The following table holds 9 films that contain silver. For each of them the work function and mean nearest-neighbour distance were calculated with PBE, and the program used was the unnamed code.

| crystal | crystal structure | film | work function (eV) | mean nearest-neighbour distance (Å) |
|---|---|---|---|---|
| Ag2O(10-10) | CdI2 type | 11.1 Å | 5.1 | 2.251 |
| InNi2Cu2Ag2Sn(110) | – | 9 Å, In at the surface | 4.4 | 2.647 |
| Ni2Ag15Pd3(100) | – | 10 Å, Ni at the surface | 4.4 | 2.759 |
| AgPd5(10-10) | – | 14 Å, Ag at the surface | 4.7 | 2.766 |
| In3Ag2Au3Pd4(010) | Imm2 | 12.6 Å | 4.4 | 2.837 |
| ScAg2(110) | I4/mmm | 5.0 Å | 3.8 | 2.846 |
| MgTiTlAg(110) | – | 10 Å, Tl at the surface | 4.1 | 2.848 |
| In3Ag5(11-20) | P-3m1 | 7.8 Å | 4.1 | 2.890 |
| InAg3(111) | Cu3Au type | 7.3 Å | 4.3 | 2.973 |

In most of the table, the mean nearest-neighbour distance falls as the work function rises, so that a larger work function tends to come with a smaller mean nearest-neighbour distance. InAg3(111) and ScAg2(110) go against this. Although InAg3(111) has the larger work function of the two (4.3 eV and 3.8 eV), its mean nearest-neighbour distance of 2.973 Å is larger than the 2.846 Å of ScAg2(110). The mean nearest-neighbour distance is largest for InAg3(111), at 2.973 Å, and smallest for Ag2O(10-10), at 2.251 Å.